## Computed substitution energy, distance to the site's neighbours and change in volume per atom in silicon-doped crystals that contain phosphorus

For this exercise I calculated the substitution energy, distance to the site's neighbours and change in volume per atom of 12 silicon-doped crystals that contain phosphorus with PBEsol, running Quantum ESPRESSO, and collected the results in the table below.

<table>
<tr><th>crystal</th><th>crystal structure</th><th>defect</th><th>substitution energy (eV)</th><th>mean distance to neighbours (Å)</th><th>change in volume (%)</th></tr>
<tr><td>AlGaInP3</td><td>Imm2</td><td>Si-doped, cell of 30 atoms</td><td>2.15</td><td>2.48</td><td>0.548</td></tr>
<tr><td>Y2PCl3</td><td>P4/mmm</td><td>Si-doped, cell of 24 atoms</td><td>1.90</td><td>2.87</td><td>1.127</td></tr>
<tr><td>GaP</td><td>zinc blende</td><td>Si-doped, cell of 32 atoms</td><td>1.69</td><td>2.36</td><td>0.338</td></tr>
<tr><td>AlGa2As2P</td><td>I-4m2</td><td>Si-doped, cell of 30 atoms</td><td>1.66</td><td>2.38</td><td>-0.345</td></tr>
<tr><td>GaInP2</td><td>P-4m2</td><td>Si-doped, cell of 32 atoms</td><td>1.62</td><td>2.46</td><td>0.394</td></tr>
<tr><td>BaZrP2O8</td><td>P-3m1</td><td>Si-doped, cell of 36 atoms</td><td>1.54</td><td>1.63</td><td>0.485</td></tr>
<tr><td>Ti2Pb2P3F3</td><td>Pmmm</td><td>Si-doped, cell of 30 atoms</td><td>1.12</td><td>2.59</td><td>-0.038</td></tr>
<tr><td>NbPO5</td><td>P4/nmm</td><td>Si-doped, cell of 28 atoms</td><td>0.98</td><td>1.62</td><td>0.716</td></tr>
<tr><td>BPS4</td><td>I-4</td><td>Si-doped, cell of 30 atoms</td><td>0.95</td><td>2.13</td><td>2.566</td></tr>
<tr><td>NaPN2</td><td>I-42d</td><td>Si-doped, cell of 32 atoms</td><td>0.82</td><td>1.72</td><td>1.842</td></tr>
<tr><td>In5BP2N4</td><td>P3m1</td><td>Si-doped, cell of 36 atoms</td><td>-0.89</td><td>1.79</td><td>-1.979</td></tr>
<tr><td>Hf3Ru3As2P</td><td>P-6</td><td>Si-doped, cell of 27 atoms</td><td>-0.91</td><td>2.54</td><td>-0.538</td></tr>
</table>

The change in volume per atom ranges from -1.979 % for Si-doped In5BP2N4 up to 2.566 % for Si-doped BPS4. Change in volume per atom does not follow distance to the site's neighbours here in any way I can make out. I split the table into the 3 crystals that contain indium and the remaining ones. Their mean changes in volume per atom are -0.346 % and 0.684 %. For the defect energies, the defects are neutral and any atom added or removed is exchanged with its pure element.